**Films that contain lithium, calculated electron affinity, mean nearest-neighbour distance, band gap and surface energy**

Each row gives the electron affinity, mean nearest-neighbour distance, band gap and surface energy of one of 7 films that contain lithium, as calculated with r2SCAN in the unnamed code.

\begin{tabular}{lrrrrrr}
\hline
crystal & crystal structure & film & electron affinity (eV) & mean nearest-neighbour distance (Å) & band gap (eV) & surface energy (J/m²) \\
\hline
Li9Bi2Sb(001) & Immm & 14.0 Å & 2.8 & 2.7687 & 1.2 & 0.541 \\
Li2NbBiO6(11-20) & R-3 & 10.4 Å & 6.0 & 1.9420 & 1.4 & 1.088 \\
BaLi2GeS4(100) & I-42m & 10.0 Å & 3.6 & 2.3930 & 2.7 & 0.504 \\
CaLi2SiO4(100) & I-42m & 5.0 Å & 2.8 & 1.7702 & 4.0 & 1.100 \\
LiAlO2(11-20) & R-3m & 11.2 Å & 1.8 & 1.8890 & 4.3 & 2.306 \\
LiNbO3(0001) & R-3 & 18.9 Å & 2.6 & 1.9246 & 4.4 & 0.330 \\
LiBr(001) & rock salt & 8.3 Å & 1.2 & 2.6727 & 5.7 & 0.162 \\
\hline
\end{tabular}

Band gap ranges from 1.2 eV for Li9Bi2Sb(001) to 5.7 eV for LiBr(001). As a rule, a larger band gap goes with a smaller electron affinity, though not in every case. The tendency fails for BaLi2GeS4(100) and Li9Bi2Sb(001). Although BaLi2GeS4(100) has the larger band gap (2.7 eV against 1.2 eV), its electron affinity is larger (3.6 eV against 2.8 eV).